# Young's modulus and minimum direct gap of crystals that contain tungsten

Calculated Young's modulus and minimum direct gap are tabulated for 7 crystals that contain tungsten. Calculations were done with rev-vdW-DF2 in VASP 6.6.1.

| crystal | structure | Young's modulus (GPa) | minimum direct gap (eV) |
|---|---|---|---|
| WTe2 | R3m | 70.65 | 1.113 |
| WMoSe4 | P-6m2 | 87.89 | 1.287 |
| WSe2 | P6_3/mmc | 90.71 | 1.516 |
| WMoTeS3 | Pm | 83.60 | 1.465 |
| WSe2 | R3m | 86.35 | 1.613 |
| WMo3S8 | P-6m2 | 100.41 | 1.536 |
| WS2 | R3m | 102.46 | 1.882 |

Where the Young's modulus is higher, the minimum direct gap is usually larger as well. Against this trend, the minimum direct gap of WSe2 (P6_3/mmc) (1.516 eV) is smaller than that of WSe2 (R3m) (1.613 eV), even though the Young's modulus of WSe2 (P6_3/mmc) (90.71 GPa) is higher than that of WSe2 (R3m) (86.35 GPa). A steady fall in minimum direct gap is seen as one element moves down its group: WS2 1.882 eV, WSe2 (R3m) 1.613 eV, WTe2 1.113 eV.